Computed maximum zone-centre phonon frequency without LO shift and elastic constant C13 for a set of crystals that contain titanium

The table below summarises the maximum zone-centre phonon frequency without LO shift and elastic constant C13 of 18 crystals that contain titanium. All values were obtained from PET-OMat-S calculations performed in UPET.

| crystal | structure | max. phonon at Γ, no LO shift (cm⁻¹) | C13 (GPa) |
|---|---|---|---|
| Ti2PdSi2 | P4/mbm | 471 | 103.44 |
| TiTaW2 | P4/mmm | 247 | 178.96 |
| TiNbV2N4 | P3m1 | 695 | 120.74 |
| TiCrSb2 | P-3m1 | 238 | 63.70 |
| TiNb2Cu6Pt | P4mm | 248 | 136.16 |
| TiMo3 | P4/mmm | 288 | 151.08 |
| Y3TiO6 | P-62m | 613 | 70.94 |
| Hf3Ti2Ge3 | P6_3/mcm | 319 | 48.64 |
| TiFe2RuO6 | R3 | 653 | 151.70 |
| TiCuIrW | P4mm | 267 | 196.41 |
| TiVPb2O6 | P4/mmm | 563 | 160.68 |
| TiNb2CN2 | I4mm | 606 | 127.20 |
| Ti3AlRu2 | P4/mmm | 329 | 129.76 |
| HfTi6C7 | R-3m | 705 | 135.85 |
| TiNbCo6 | P4/mmm | 270 | 160.48 |
| TiTaCrN3 | P3m1 | 547 | 196.13 |
| TiIrO3 | R3c | 534 | 215.05 |
| TiSiSnC | P3m1 | 820 | 61.51 |

Values of the elastic constant C13 range from 48.64 GPa for Hf3Ti2Ge3 to 215.05 GPa for TiIrO3. The maximum zone-centre phonon frequency without LO shift and the elastic constant C13 do not appear to be related in any systematic way here.

Calculations of this sort leave open whether every crystal here can be made, and some remain purely theoretical.